VASP was used to calculate lattice parameter b, longitudinal speed of sound and lattice parameter a at the PBEsol level for 16 crystals of space group P2/m that contain oxygen, and the table reports the values obtained.

```
crystal     b (Å)  longitudinal speed of sound (km/s)  a (Å)
KYSO       3.7054                               5.545   6.42
ScInCu2O4  3.2578                               5.886   5.66
ZrHf3O8    3.2091                               6.562   4.82
PtSnO4     3.2031                               5.866   4.60
HfGeSn2O8  3.1398                               6.807   4.69
GaInAg2O4  3.1303                               5.104   5.45
Hf2GeSnO8  3.1289                               6.638   4.71
Mg4ZrSnO8  3.0922                               7.375   5.16
AlInCu2O4  3.0604                               6.229   5.41
Li2GaInO4  3.0464                               6.027   5.22
Mg4ZnCdO6  3.0429                               7.332   5.29
Mg4GaCuO6  3.0333                               7.397   5.21
ScAlCu2O4  3.0269                               7.073   5.29
Hf2SiGeO8  2.9964                               7.266   4.59
Mg4GeSnO8  2.9954                               7.472   5.12
SiGe2SnO8  2.9237                               8.186   4.42
```

Longitudinal speed of sound and lattice parameter b tend to move in opposite directions in this table. HfGeSn2O8 and Li2GaInO4 deviate from this tendency. HfGeSn2O8 has the higher longitudinal speed of sound of the two (6.807 km/s against 6.027 km/s), yet its lattice parameter b is larger than that of Li2GaInO4 (3.1398 Å against 3.0464 Å). The highest longitudinal speed of sound in the table belongs to SiGe2SnO8 (8.186 km/s), the lowest to GaInAg2O4 (5.104 km/s).